### Point defects in crystals that contain oxygen: substitution energy, change in volume per atom and distance to the site's neighbours

I calculated the substitution energy, change in volume per atom and distance to the site's neighbours of 12 point defects in crystals that contain oxygen with PET-OMAD-S+D3(BJ), using UPET, and the values are collected in the table below.

| crystal | crystal structure | defect | substitution energy (eV) | change in volume (%) | mean distance to neighbours (Å) |
|---|---|---|---|---|---|
| Ga3InCu4O8 | P2/m | Al-doped, cell of 32 atoms | -2.722 | -1.05 | 1.944 |
| ZnGaNO | Pca2_1 | Ti-doped, cell of 32 atoms | -1.715 | 0.51 | 1.900 |
| AlGa3O6 | Cm | Si-doped, cell of 30 atoms | -1.458 | -0.57 | 1.662 |
| MgZnO2 | R3m | Y-doped, cell of 32 atoms | -0.654 | 3.26 | 2.115 |
| SrTiO3 | cubic perovskite | Si-doped, cell of 40 atoms | 1.244 | -2.19 | 1.828 |
| GeSn3O8 | Cmmm | Ga-doped, cell of 24 atoms | 1.314 | -1.82 | 1.997 |
| Mg5ZnO6 | C2/m | Al-doped, cell of 24 atoms | 1.802 | 0.24 | 1.981 |
| Y2O3 | P-3m1 | Al-doped, cell of 45 atoms | 2.265 | -0.49 | 2.365 |
| TiO2 | P4_2/mnm | Al-doped, +1.2% biaxial strain in the (001) plane, cell of 24 atoms | 2.477 | -0.54 | 1.933 |
| SnO2 | I4_1/amd | Bi-doped, cell of 30 atoms | 2.758 | 2.62 | 2.185 |
| Mg3Zn2O5 | I4/mmm | Bi-doped, cell of 50 atoms | 6.631 | 3.88 | 2.293 |
| Ba2TiSnO6 | Amm2 | Bi-doped, cell of 40 atoms | 7.269 | 3.61 | 2.171 |

The spread in distance to the site's neighbours is set by Al-doped Y2O3, at 2.365 Å, and Si-doped AlGa3O6, at 1.662 Å. As far as I can see, substitution energy and distance to the site's neighbours tend to rise together here. Compare Al-doped TiO2 with Y-doped MgZnO2. The substitution energy of Al-doped TiO2 is 2.477 eV, that of Y-doped MgZnO2 -0.654 eV, but the distance to the site's neighbours of Al-doped TiO2, 1.933 Å, is smaller than that of Y-doped MgZnO2, 2.115 Å. Split by whether they contain gallium, the crystals give mean distances to the site's neighbours of 1.835 Å (those 3) and 2.096 Å (the rest).

I treated the defects as neutral and took the pure elements as the source and sink of exchanged atoms.